# Ionisation energy, electron affinity and band gap for a set of films that contain germanium

Here are calculated values for 8 films that contain germanium, covering ionisation energy, electron affinity and band gap, obtained with PBE+D3(BJ) using GPAW. The crystal structures were relaxed beforehand with PBE.

```
crystal,crystal structure,film,ionisation energy (eV),electron affinity (eV),band gap (eV)
Ge3SeO5(001),–,"11 Å, Se at the surface",6.3,5.1,1.2
SiGeO4(110),C222_1,15.2 Å,8.2,4.1,4.1
GeO2(001),rutile,5.8 Å,8.1,5.8,2.2
Ge2N2O(010),Cmc2_1,5.8 Å,6.2,4.6,1.6
Ge3Sn(11-20),R3m,"4.2 Å, H-capped",4.8,3.2,1.6
GeC(10-10),wurtzite,"16.9 Å, H-capped",4.3,1.9,2.5
GeSnO4(010),P2_12_12,5.1 Å,7.2,6.5,0.7
SiGeN2O(010),Cc,5.7 Å,6.2,4.1,2.1
```

- Of all the entries, SiGeO4(110) shows the highest ionisation energy (8.2 eV) and GeC(10-10) the lowest (4.3 eV).
- There is a general tendency for the ionisation energy to be higher where the electron affinity is larger, with some exceptions.
- This does not hold for Ge3SeO5(001) and SiGeO4(110): the electron affinity of Ge3SeO5(001) is larger (5.1 eV compared with 4.1 eV), but its ionisation energy is lower, 6.3 eV against 8.2 eV.